### Elastic constant C44, Young's modulus and elastic constant C33 of crystals of space group P4/mmm

Here we have 13 crystals of space group P4/mmm, and for each one the table lists the elastic constant C44, Young's modulus and elastic constant C33, which we calculated with SevenNet-l3i5 in SevenNet 0.13.0.

```
crystal     C44 (GPa)  Young's modulus (GPa)  C33 (GPa)
Ba2MnHgO4       10.98                  52.51      25.74
Sr6GaBiO2       16.99                  44.13      55.44
Ca6GeSnO2       36.51                  85.10     100.32
Mg6TeSe2S3      36.79                  90.51     110.37
Sr3Fe2CoO6      33.28                 120.12     140.73
Ba2ScSbO6       81.95                 204.16     203.17
La2AlFeO6       99.72                 209.31     234.22
NaAgO           16.95                  69.81     241.35
Sr2ScNbO6       56.82                 199.65     267.52
NaAuO           16.12                  68.38     319.96
LaYAl2O6       135.33                 289.23     320.76
Co2NiRu3       151.04                 159.74     374.47
Cr6PdRuN2       43.93                 185.23     391.64
```

Among these crystals, Co2NiRu3 has the highest elastic constant C44, 151.04 GPa, while Ba2MnHgO4 has the lowest, 10.98 GPa. Now compare Young's modulus with elastic constant C44: crystals with a higher Young's modulus mostly have a higher elastic constant C44 too. If you compare Ba2ScSbO6 with Co2NiRu3, it goes against the trend. Ba2ScSbO6 has the higher Young's modulus (204.16 GPa against 159.74 GPa), and still its elastic constant C44 (81.95 GPa) is lower than that of Co2NiRu3 (151.04 GPa). We can write down one more exception with NaAuO and Sr6GaBiO2. The Young's modulus is higher for NaAuO, 68.38 GPa compared with 44.13 GPa for Sr6GaBiO2. For elastic constant C44, though, the value of NaAuO, 16.12 GPa, is lower than the value of Sr6GaBiO2, 16.99 GPa.